Calculated density of states at the Fermi level and formation energy for crystals of two elements

The table below lists the density of states at the Fermi level and formation energy of 6 crystals of two elements, calculated with PBEsol in GPAW.

```
crystal   structure  DOS at the Fermi level (states/eV per atom)  formation energy (eV/atom)
Ti3Ag    Cu3Au type                                          2.2                       0.061
MgSc      CsCl type                                          1.3                      -0.033
ScCd4          I4/m                                          0.5                      -0.132
WC2          P6_222                                          0.3                       1.161
MoSi2        I4/mmm                                          0.1                      -0.596
TaN         WC type                                          0.0                      -1.331
```

The lowest formation energy is obtained for TaN (-1.331 eV/atom) and the highest formation energy for WC2 (1.161 eV/atom). A higher density of states at the Fermi level mostly goes together with a higher formation energy in this table. An exception is found for MgSc and WC2: MgSc has the higher density of states at the Fermi level of the two (1.3 states/eV per atom against 0.3 states/eV per atom), yet its formation energy is lower (-0.033 eV/atom against 1.161 eV/atom).